### Crystals of space group I-42d: minimum direct gaps

For 12 crystals of space group I-42d I computed the minimum direct gaps using HSE06@PBE as implemented in GPAW 26.7.0. The values are collected below. The geometries come from an earlier relaxation with r2SCAN. Mean atomic masses follow from the formulas and are given here only for comparison.

```json
[
  {"crystal": "MgGeP2", "minimum direct gap (eV)": 2.10, "mean atomic mass (u)": 39.7},
  {"crystal": "KGaSe2", "minimum direct gap (eV)": 2.62, "mean atomic mass (u)": 66.7},
  {"crystal": "LiGaTe2", "minimum direct gap (eV)": 2.45, "mean atomic mass (u)": 83.0},
  {"crystal": "CdGeP2", "minimum direct gap (eV)": 1.55, "mean atomic mass (u)": 61.7},
  {"crystal": "MgSnAs2", "minimum direct gap (eV)": 1.16, "mean atomic mass (u)": 73.2},
  {"crystal": "GePbH2O4", "minimum direct gap (eV)": 5.34, "mean atomic mass (u)": 43.2},
  {"crystal": "CdSiP2", "minimum direct gap (eV)": 2.00, "mean atomic mass (u)": 50.6},
  {"crystal": "CdSnP2", "minimum direct gap (eV)": 1.05, "mean atomic mass (u)": 73.3},
  {"crystal": "InAlSb2", "minimum direct gap (eV)": 1.13, "mean atomic mass (u)": 96.3},
  {"crystal": "MgSiN2", "minimum direct gap (eV)": 5.00, "mean atomic mass (u)": 20.1},
  {"crystal": "SrGeH2O4", "minimum direct gap (eV)": 6.21, "mean atomic mass (u)": 28.3},
  {"crystal": "CaGeH2O4", "minimum direct gap (eV)": 6.25, "mean atomic mass (u)": 22.3}
]
```

As a rule, a larger minimum direct gap goes with a lower mean atomic mass in this table. Compare LiGaTe2 with CdGeP2: the first has the larger minimum direct gap (2.45 eV against 1.55 eV) and still the higher mean atomic mass (83.0 u against 61.7 u). KGaSe2 and MgGeP2 are another exception: KGaSe2 has the larger minimum direct gap (2.62 eV against 2.10 eV), yet its mean atomic mass is higher (66.7 u against 39.7 u). The 3 crystals that contain hydrogen have a mean minimum direct gap of 5.93 eV, the others one of 2.12 eV.